### Crystals that contain chlorine: band gap, density and volume per atom

The table below lists the calculated band gap, density and volume per atom of 9 crystals that contain chlorine, obtained with rev-vdW-DF2 in Quantum ESPRESSO 7.5.

```
crystal           band gap (eV)  density (g/cm³)  volume per atom (Å³)
LaCl (R-3m)                0.00             4.46                 32.49
PbCl2 (P6_3mc)             2.88             5.03                 30.63
IrTe6Cl3 (R-3c)            0.97             5.98                 29.54
BiSCl (P6_3mc)             1.56             5.42                 28.25
TiPbCl6 (R3)               2.02             3.53                 27.50
ScCl3 (R-3)                3.60             2.45                 25.62
CdSiCl6 (R3)               3.46             3.01                 24.38
BaCSNCl (P2_1/m)           3.95             3.32                 23.06
AlCl3 (R-3)                5.22             2.49                 22.27
```

Band gap and density tend to move in opposite directions here, a larger band gap mostly coming with a lower density. Against the tendency, BiSCl combines a larger band gap than LaCl (1.56 eV against 0.00 eV) with a density that is higher (5.42 g/cm³ against 4.46 g/cm³). Reading down the column, IrTe6Cl3 has the highest density, 5.98 g/cm³, and ScCl3 the lowest, 2.45 g/cm³.